### Crystals that contain arsenic: net spin moment per atom and mean nearest-neighbour distance

This table summarizes net spin moment per atom and mean nearest-neighbour distance of 9 crystals that contain arsenic, as computed at the PBE level with GPAW. Mean atomic masses follow directly from the chemical formulae and were not computed.

| crystal | structure | mean atomic mass (u) | net moment per atom (μB) | mean nearest-neighbour distance (Å) |
|---|---|---|---|---|
| MnAuAs | P4/nmm | 108.94 | 0.0 | 2.596 |
| BaCo2As2 | I4/mmm | 81.01 | 0.2 | 2.552 |
| ZnCo2As | Heusler | 64.54 | 0.3 | 2.514 |
| AlFeBiAsO6 | R3 | 46.27 | 0.5 | 1.897 |
| MnAs2O6 | P-31m | 33.42 | 0.6 | 1.911 |
| Mn4AsP3 | P-6m2 | 48.45 | 1.1 | 2.368 |
| CrAs | Pnma | 63.46 | 1.2 | 2.476 |
| Mn2Cu2SbAs | P2_1/m | 72.27 | 1.2 | 2.556 |
| MnCrAs2 | P-3m1 | 64.19 | 1.3 | 2.524 |

Among all entries, MnAuAs has the largest mean nearest-neighbour distance at 2.596 Å, while AlFeBiAsO6 has the smallest at 1.897 Å. Crystals with a higher mean atomic mass tend to have a larger mean nearest-neighbour distance as well. Compared with Mn2Cu2SbAs, BaCo2As2 has a higher mean atomic mass (81.01 u versus 72.27 u) and yet a smaller mean nearest-neighbour distance (2.552 Å versus 2.556 Å).